Results for crystals of space group I-4 that contain oxygen: density and mean nearest-neighbour distance

The table lists the density and mean nearest-neighbour distance of 10 crystals of space group I-4 that contain oxygen, calculated with SevenNet-0 in SevenNet 0.13.0. The column for mean atomic mass is derived from the formula alone.

| crystal | density (g/cm³) | mean atomic mass (u) | mean nearest-neighbour distance (Å) |
|---|---|---|---|
| Ti2SiGeO8 | 4.751 | 27 | 1.7778 |
| Zr2SiGeO8 | 5.421 | 34 | 1.8017 |
| Zr2TiGeO8 | 5.444 | 36 | 1.8849 |
| ZrHfSi2O8 | 6.286 | 38 | 1.7473 |
| ZrHfSiGeO8 | 6.668 | 42 | 1.7994 |
| Zr2HfSiO8 | 6.530 | 43 | 1.8940 |
| ZrGeSn2O8 | 6.455 | 44 | 1.9571 |
| Hf2SiGeO8 | 7.954 | 49 | 1.7976 |
| NaLaHfSnO6 | 6.892 | 56 | 2.1676 |
| BaHfSnPbO6 | 8.507 | 74 | 2.2270 |

In the table, Ti2SiGeO8 has the lowest density, 4.751 g/cm³, and BaHfSnPbO6 the highest, 8.507 g/cm³. Where the mean atomic mass is higher, the density is usually higher too. ZrGeSn2O8 has a higher mean atomic mass than ZrHfSiGeO8, 44 u against 42 u, but a lower density, 6.455 g/cm³ against 6.668 g/cm³. This runs against the trend. The lower density of ZrGeSn2O8 relative to ZrHfSiGeO8 comes from its volume per atom (11.3 Å³ against 10.3 Å³), which outweighs its higher mean atomic mass. Crystals that contain hafnium, 6 in total, average 7.139 g/cm³ in density. The remaining crystals average 5.518 g/cm³.